Calculated net spin moment per atom and formation energy for crystals of two elements

Listed below are 12 crystals of two elements. Their net spin moment per atom and formation energy were calculated in GPAW with PBE. The mean atomic mass is not a calculated result. It follows from the formula.

```
crystal               net moment per atom (μB)  mean atomic mass (u)  formation energy (eV/atom)
HfFe (WC type)                            0.00                117.17                      0.1955
Co2Ir (Immm)                              0.00                103.36                      0.0411
Fe3Pd (C2/m)                              0.00                 68.49                      0.1685
VSn2 (P6_422)                             0.21                 96.12                      0.1435
CuF2 (P2_1/c)                             0.33                 33.85                     -1.4415
CoRu2 (CdI2 type)                         0.43                 87.02                      0.1767
CoCu (NiAs type)                          0.79                 61.24                      0.1425
TiCo5 (R32)                               0.90                 57.09                     -0.1109
Co2Rh (Immm)                              1.43                 73.59                      0.0667
Mn5Ga3 (P6_3/mcm)                         1.71                 60.48                      0.0139
FeO (NiAs type)                           2.00                 35.92                     -0.8143
Fe2Ni (antifluorite)                      2.15                 56.79                      0.4705
```

Mean atomic mass hardly separates CoCu and Mn5Ga3 (61.24 u, 60.48 u), but net spin moment per atom does (0.79 μB, 1.71 μB). Mostly, a crystal with a higher mean atomic mass has a smaller net spin moment per atom. Co2Rh and CuF2 go against this. Co2Rh has the higher mean atomic mass (73.59 u against 33.85 u) but a larger net spin moment per atom (1.43 μB against 0.33 μB). VSn2 and Fe3Pd are a further exception: VSn2 has the higher mean atomic mass (96.12 u against 68.49 u), yet its net spin moment per atom is larger (0.21 μB against 0.00 μB).